## Volume per atom and net spin moment per atom calculated for crystals that contain europium

Using VASP 6.6.1, we computed the volume per atom and net spin moment per atom of 11 crystals that contain europium at the PBE+U level. The results are listed in the table. The column for the mean atomic mass contains values derived from the chemical formulae, not from the calculations.

| crystal | structure | mean atomic mass (u) | volume per atom (Å³) | net moment per atom (μB) |
|---|---|---|---|---|
| SrEuAu2 | Pnma | 158.4 | 29.6 | 0.000 |
| Eu2MgGa2 | P4/mbm | 93.5 | 28.0 | 3.081 |
| Eu3Cd8Pd4 | Fm-3m | 118.7 | 22.8 | 1.460 |
| LaEuAu7 | R-3m | 185.5 | 22.2 | 0.807 |
| BaEu2Ir4Ge16 | I4/mmm | 103.1 | 21.0 | 0.604 |
| EuAgSi2 | I4_1/amd | 79.0 | 20.7 | 0.000 |
| Eu2Ga8Fe | P4/mmm | 83.4 | 19.9 | 1.182 |
| Li16EuAl12 | I-43m | 20.2 | 18.2 | 0.246 |
| Eu2Ga2Co15 | R-3m | 69.9 | 13.4 | 0.430 |
| EuCo9Ge2 | I4_1/amd | 69.0 | 13.0 | 0.317 |
| Eu2TaAlO6 | Fm-3m | 60.8 | 12.1 | 1.400 |

Of all entries, the volume per atom is largest for SrEuAu2, at 29.6 Å³, and smallest for Eu2TaAlO6, at 12.1 Å³. For the majority of entries, a crystal whose mean atomic mass is higher than that of another also has a larger volume per atom. For LaEuAu7 and Eu2MgGa2 the trend is reversed: LaEuAu7 has the higher mean atomic mass of the two (185.5 u against 93.5 u), while its volume per atom is smaller (22.2 Å³ against 28.0 Å³). Another deviation is found when EuCo9Ge2 is compared with Li16EuAl12. The higher mean atomic mass belongs to EuCo9Ge2 (69.0 u, compared with 20.2 u for Li16EuAl12), but the volume per atom of EuCo9Ge2, 13.0 Å³, is smaller than that of Li16EuAl12, 18.2 Å³.